**Computed minimum direct gap and effective electron mass for crystals that contain oxygen**

We calculate minimum direct gap and effective electron mass for 6 crystals that contain oxygen with PBE, running CP2K 2026.2, and list the results below. The structures come from an earlier relaxation with PBEsol, a different method from the one used here. Unlike the other columns, the mean atomic mass is read off the formula rather than computed.

| crystal | structure | minimum direct gap (eV) | mean atomic mass (u) | electron mass (mₑ) |
|---|---|---|---|---|
| W3MoO12 | P4 | 0.666 | 52.47 | 0.24 |
| Y3AlO6 | R3 | 4.772 | 38.97 | 0.57 |
| Ba2SrTi3O9 | Cmmm | 1.947 | 43.32 | 0.55 |
| Mg2HfTiO6 | Fm-3m | 1.230 | 37.10 | 0.28 |
| Ba3Zr2O7 | I4/mmm | 3.285 | 58.87 | 0.51 |
| TaSb2PO10 | Amm2 | 1.219 | 43.96 | 0.49 |

Among these crystals, Y3AlO6 shows the largest effective electron mass (0.57 mₑ), while W3MoO12 shows the smallest (0.24 mₑ). The table shows the effective electron mass mostly following the minimum direct gap: larger minimum direct gap, larger effective electron mass.

Compare Mg2HfTiO6 with TaSb2PO10: the minimum direct gap of Mg2HfTiO6 is larger (1.230 eV against 1.219 eV), and still its effective electron mass is smaller, at 0.28 mₑ against 0.49 mₑ. Mg2HfTiO6 matches TaSb2PO10 closely in minimum direct gap (1.230 eV against 1.219 eV) but not in effective electron mass, where it has 0.28 mₑ against 0.49 mₑ.